## Computed band gaps of crystals of space group P4mm that contain oxygen

Calculations with PBEsol in GPAW 26.7.0 gave band gaps for 10 crystals of space group P4mm that contain oxygen. The table collects the results. The crystal structures had been relaxed beforehand with PBE. Mean atomic masses come from the chemical formula alone.

| crystal | band gap (eV) | mean atomic mass (u) |
|---|---|---|
| SrTiRuPbO6 | 0.000 | 53.98 |
| CoBiO3 | 0.000 | 63.18 |
| BaSrTiRuO6 | 0.000 | 46.99 |
| YCoO3 | 0.000 | 39.17 |
| Li2Pd4BiAsO8 | 0.387 | 53.22 |
| HfTi2Pb3O9 | 1.770 | 69.32 |
| BaTi2PbO6 | 1.831 | 53.63 |
| Ba2TiSnO6 | 2.155 | 53.72 |
| Ba2HfTiO6 | 2.364 | 59.70 |
| MgTiO3 | 2.900 | 24.03 |

The mean atomic mass does not follow the band gap in any clear way here. The mean band gap is 1.574 eV for crystals that contain titanium. There are 7 of them. The remaining crystals average 0.129 eV.

Whether these crystals can all be made is not shown by such calculations. Some are purely hypothetical.